This page collects the band gap and formation energy of 13 crystals of space group C2/m that contain oxygen, as calculated with PBEsol in Quantum ESPRESSO 7.5. The column for mean atomic mass is derived from the formula alone and is not a calculated result.

<table>
<tr><th>crystal</th><th>mean atomic mass (u)</th><th>band gap (eV)</th><th>formation energy (eV/atom)</th></tr>
<tr><td>NaCu7O4</td><td>44</td><td>0.9</td><td>−0.5069</td></tr>
<tr><td>Zr3Nb2O10</td><td>41</td><td>0.0</td><td>−3.0580</td></tr>
<tr><td>HfTi3O8</td><td>38</td><td>2.0</td><td>−3.2367</td></tr>
<tr><td>Li3La2YO6</td><td>40</td><td>3.1</td><td>−2.8013</td></tr>
<tr><td>Li2NbBiO6</td><td>41</td><td>1.8</td><td>−1.8742</td></tr>
<tr><td>In3Ag5O4</td><td>79</td><td>0.0</td><td>−0.2170</td></tr>
<tr><td>VO2</td><td>28</td><td>0.0</td><td>−2.4579</td></tr>
<tr><td>HfSiO4</td><td>45</td><td>5.0</td><td>−3.1166</td></tr>
<tr><td>La2Si2O7</td><td>41</td><td>4.6</td><td>−3.2505</td></tr>
<tr><td>V2FeO6</td><td>28</td><td>0.0</td><td>−2.0984</td></tr>
<tr><td>Zr3Hf2O10</td><td>53</td><td>3.5</td><td>−3.5319</td></tr>
<tr><td>KSc2AgO4</td><td>38</td><td>2.3</td><td>−2.5211</td></tr>
<tr><td>Cu4SiSnO8</td><td>38</td><td>0.0</td><td>−1.1961</td></tr>
</table>

HfTi3O8 and La2Si2O7 have almost the same formation energy (−3.2367 eV/atom and −3.2505 eV/atom), but their band gap differs clearly: 2.0 eV against 4.6 eV. A higher formation energy tends to go with a smaller band gap, although not in every case. One exception is Li2NbBiO6 against Zr3Nb2O10: Li2NbBiO6 has the higher formation energy (−1.8742 eV/atom against −3.0580 eV/atom), yet its band gap is larger, at 1.8 eV compared with 0.0 eV. Of the crystals in the table, 3 contain hafnium. Their mean band gap is 3.5 eV, while that of the others is 1.3 eV.